Table of surface energy and mean nearest-neighbour distance for films that contain sulfur

We ran Stillinger-Weber calculations in LAMMPS for 9 films that contain sulfur. The table shows the resulting surface energy and mean nearest-neighbour distance.

<table>
<tr><th>crystal</th><th>crystal structure</th><th>film</th><th>surface energy (J/m²)</th><th>mean nearest-neighbour distance (Å)</th></tr>
<tr><td>Cd2SeS(11-20)</td><td>R3m</td><td>8.4 Å</td><td>0.837</td><td>2.5489</td></tr>
<tr><td>Cd4SeS3(11-20)</td><td>P3m1</td><td>10.6 Å</td><td>0.873</td><td>2.5360</td></tr>
<tr><td>CdHgS2(100)</td><td>Pmn2_1</td><td>8.3 Å</td><td>0.790</td><td>2.5292</td></tr>
<tr><td>Zn2CdSe2S(11-20)</td><td>P3m1</td><td>10.1 Å</td><td>0.933</td><td>2.4328</td></tr>
<tr><td>Zn6Se5S(010)</td><td>Cm</td><td>6.0 Å</td><td>0.962</td><td>2.4158</td></tr>
<tr><td>Zn4Se3S(11-20)</td><td>R3m</td><td>9.8 Å</td><td>0.988</td><td>2.4149</td></tr>
<tr><td>Zn3Se2S(100)</td><td>Cmc2_1</td><td>17.6 Å</td><td>0.975</td><td>2.3925</td></tr>
<tr><td>CdZnS2(11-20)</td><td>P3m1</td><td>8.0 Å</td><td>1.012</td><td>2.3847</td></tr>
<tr><td>Zn4SeS3(11-20)</td><td>P3m1</td><td>9.6 Å</td><td>1.108</td><td>2.3556</td></tr>
</table>

Crystals with a larger mean nearest-neighbour distance tend to have a lower surface energy. Not all crystals follow it. Cd2SeS(11-20) has a larger mean nearest-neighbour distance than CdHgS2(100), 2.5489 Å versus 2.5292 Å. Its surface energy, however, is higher: 0.837 J/m² versus 0.790 J/m². Of all crystals in the table, Zn4SeS3(11-20) has the highest surface energy (1.108 J/m²). CdHgS2(100) has the lowest surface energy (0.790 J/m²).